Calculated values of bulk modulus and c-axis product of resistivity and mean free path are given below for 7 crystals of three elements. All calculations used PBEsol and were run in VASP.

```
crystal,structure,bulk modulus (GPa),c-axis product of resistivity and mean free path (×10⁻¹⁶ Ω m²)
BaMgGa3,I-4m2,47.99,24.51
ZrVC2,P-6m2,204.57,10.08
Ti2RuMo,P4/mmm,209.59,8.19
NaSiSn,P4/nmm,32.94,182.60
YTiSn,P4/nmm,83.55,41.48
HfMoN,P3m1,242.11,14.38
TaRhRu2,P4/mmm,303.53,5.85
```

Broadly, bulk modulus and c-axis product of resistivity and mean free path move in opposite directions: where the bulk modulus is higher, the c-axis product of resistivity and mean free path is usually smaller. YTiSn and BaMgGa3 are an exception: the bulk modulus of YTiSn is higher (83.55 GPa against 47.99 GPa), but its c-axis product of resistivity and mean free path of 41.48 ×10⁻¹⁶ Ω m² is larger than that of BaMgGa3 (24.51 ×10⁻¹⁶ Ω m²). The highest bulk modulus belongs to TaRhRu2 (303.53 GPa) and the lowest to NaSiSn (32.94 GPa).